## Crystals that contain strontium: Debye temperature and elastic constant C12

The table below lists 9 crystals that contain strontium with their Debye temperature and elastic constant C12, all calculated with SevenNet-0 in SevenNet.

```
crystal     structure  elastic Debye temperature (K)  C12 (GPa)
Sr3Hf2TaO9      P-3m1                          430.0        105
Sr6SnPbO2       Fm-3m                          215.1         32
Sr4Sb2O        I4/mmm                          195.2         24
SrTi2SnO6       Fm-3m                          583.8        108
Sr4As2O        I4/mmm                          227.9         24
Sr2NF            R-3m                          300.6         40
SrCaNF            R3m                          332.6         45
Sr2HfTiO6        P4/m                          549.3         89
Sr3BPO3      P6_3/mmc                          341.4         41
```

There is a general tendency for the Debye temperature to be higher in crystals whose elastic constant C12 is higher. Not every pair follows this. Although Sr3Hf2TaO9 has a higher elastic constant C12 than Sr2HfTiO6 (105 GPa against 89 GPa), its Debye temperature is lower (430.0 K against 549.3 K).